We calculated formation energy, volume per atom and lattice parameter c for 7 crystals of space group I-42d that contain arsenic. The method was PET-OMat-S+D3(BJ), and the program was UPET 0.3.1.

```
crystal  formation energy (eV/atom)  volume per atom (Å³)  c (Å)
CdSnAs2                      −0.057                28.372  12.00
In2AsP                       −0.173                27.014  11.98
ZnSiAs2                      −0.142                21.388  10.92
GaAlAs2                      −0.349                22.859  11.36
CdSiAs2                      −0.060                23.838  10.91
CdPbAs2                       0.121                29.902  12.47
MgGeAs2                      −0.210                24.577  11.10
```

Sorting by the lattice parameter c roughly sorts the crystals by the volume per atom as well, in the same direction. The tendency does not hold for ZnSiAs2 and CdSiAs2. ZnSiAs2 has a larger lattice parameter c (10.92 Å vs. 10.91 Å). Its volume per atom is nonetheless smaller (21.388 Å³ vs. 23.838 Å³). The lattice parameter c ranges from 10.91 Å for CdSiAs2 to 12.47 Å for CdPbAs2.